### Calculated elastic constant C12 and formation energy of crystals of space group F-43m

For 12 crystals of space group F-43m, the elastic constant C12 and formation energy given below were calculated with PBEsol, using GPAW 26.7.0.

```
crystal    C12 (GPa)  formation energy (eV/atom)
CsNaGeCl6        9.3                     -1.3371
CsKMnH6         10.0                     -0.1065
CsRbNiF6        13.5                     -2.2247
KMg2Ga          20.4                      0.1721
KAl2Ga          29.7                      0.2748
ZnTeO4          62.0                     -0.9165
HfGeO4          94.4                     -2.3951
LiInAgPd        96.8                     -0.4035
SiGeO4         121.8                     -2.1045
LiBeCuIr       124.6                     -0.1410
Si7SnC8        133.2                     -0.0615
TiAlIrRu       150.5                     -0.9499
```

The elastic constant C12 is highest for TiAlIrRu, at 150.5 GPa, and lowest for CsNaGeCl6, at 9.3 GPa. The formation energy does not vary in any consistent way with the elastic constant C12 among these crystals. The 3 crystals in the table that contain caesium differ in mean elastic constant C12 from the others: 10.9 GPa compared with 92.6 GPa.